## Results for crystals that contain nickel: maximum atomic spin moment and volume per atom

For 15 crystals that contain nickel, the maximum atomic spin moment and volume per atom were calculated with PBE using VASP 6.6.1, and the table gives the results.

```
crystal              max. spin moment of an atom (μB)  volume per atom (Å³)
LuNi2B (P6_222)                                   0.0                 12.99
Sc6Ga16Ni7 (Fm-3m)                                0.0                 15.44
LuNi3Si7 (R-3c)                                   0.0                 13.77
Zr3NbNi2 (Fd-3m)                                  0.0                 18.02
Ca4NiPd4As5 (Cmcm)                                0.0                 20.38
Li3Ni11As7 (Pm)                                   0.0                 13.45
Tl3Ni13Hg6 (P-3m1)                                0.0                 15.41
La2Ni7As4 (Pmn2_1)                                0.0                 15.59
Zr9NiMo4 (P6_3/mmc)                               0.0                 20.24
Ni3Pt (C2/m)                                      0.7                 12.26
Na2CoNiAs2 (P-4m2)                                1.1                 18.13
Co4Ni3Cu (P-4m2)                                  1.7                 11.02
MnFe3Ni3Pd (P4mm)                                 3.5                 12.23
Mn6Ni16Ge7 (Fm-3m)                                3.6                 12.52
Mn8Ni6P7 (P-6)                                    3.7                 11.86
```

Crystals with a larger volume per atom mostly have a smaller maximum atomic spin moment. The tendency fails for Na2CoNiAs2 and LuNi2B. Although Na2CoNiAs2 has the larger volume per atom, 18.13 Å³ against 12.99 Å³, its maximum atomic spin moment of 1.1 μB is larger than the 0.0 μB of LuNi2B. The volume per atom barely differs between Ni3Pt (12.26 Å³) and MnFe3Ni3Pd (12.23 Å³), while the maximum atomic spin moment does: 0.7 μB against 3.5 μB. At 20.38 Å³, the volume per atom of Ca4NiPd4As5 is the largest in the set, and at 11.02 Å³, that of Co4Ni3Cu is the smallest.